For 10 crystals of space group R-3m that contain oxygen we computed the net spin moment per atom and band gap on the k-point mesh with r2SCAN in VASP, and the results are collected in the table. Before these calculations, the structures had already been relaxed with PBE+U. Zero stands for any gap under 0.1 eV. Unlike the other columns, the mean atomic mass needs no calculation. It follows from the formula.

```
crystal      net moment per atom (μB)  mean atomic mass (u)  gap on the k-point mesh (eV)
Cs2MnSe2O6                      0.000                    52                          3.42
Rb2MnSe2O6                      0.000                    44                          3.35
K2MnSe2O6                       0.000                    35                          3.24
Na2NiSe2O6                      0.000                    33                          2.97
KCo2O3                          0.333                    34                          0.18
MnPbO2                          0.000                    74                          0.13
Li4Mn3BiO8                      0.826                    33                          0.00
MnFe3Cu4O8                      0.062                    38                          0.00
Co2Re6PbO18                     0.058                    64                          0.00
Zn2CrNi3O8                      0.429                    35                          0.00
```

The band gap on the k-point mesh rises step by step in the series K2MnSe2O6 3.24 eV, Rb2MnSe2O6 3.35 eV, Cs2MnSe2O6 3.42 eV, where only one element changes, each time to the one below it in the same group. Most crystals with a larger net spin moment per atom show a smaller band gap on the k-point mesh, but this holds as a tendency rather than a rule. The tendency does not hold for KCo2O3 and Co2Re6PbO18. The net spin moment per atom of KCo2O3 is larger, 0.333 μB compared with 0.058 μB, but its band gap on the k-point mesh, 0.18 eV, is larger than that of Co2Re6PbO18, 0.00 eV.